Calculations with HSE06 in the unnamed plane-wave code give the band gaps listed below for 12 crystals that contain indium. Before these calculations, the structures were relaxed with PBE. The mean atomic mass is not a result of the calculations, but follows directly from the formula.

```
crystal            mean atomic mass (u)  band gap (eV)
MgAlInO4 (R3m)                    32.87            4.1
AlInO3 (R3c)                      37.96            3.9
InHO (Fddd)                       43.94            3.1
InGaZnO4 (R3m)                    44.85            2.8
In4AsPO10 (P1)                    45.32            2.8
ScInN2 (P4/mmm)                   46.95            1.4
Al3GaInAs5 (R3m)                  64.01            1.1
Lu4NbInO10 (Cc)                   66.72            4.5
AlGaInAs3 (P3m1)                  72.72            0.8
CaInAs (P-62m)                    76.61            0.0
GaIn2Sb2P (P3m1)                  95.64            0.0
In6Sb3As2P (P31m)                102.92            0.0
```

On the whole, a larger band gap goes together with a lower mean atomic mass in this table. One exception concerns Lu4NbInO10 and InGaZnO4. The band gap is larger for Lu4NbInO10 (4.5 eV) than for InGaZnO4 (2.8 eV), while the mean atomic mass of Lu4NbInO10, at 66.72 u, is higher than that of InGaZnO4, at 44.85 u. For the 6 crystals that contain oxygen, the band gap averages 3.5 eV. The other crystals average 0.6 eV.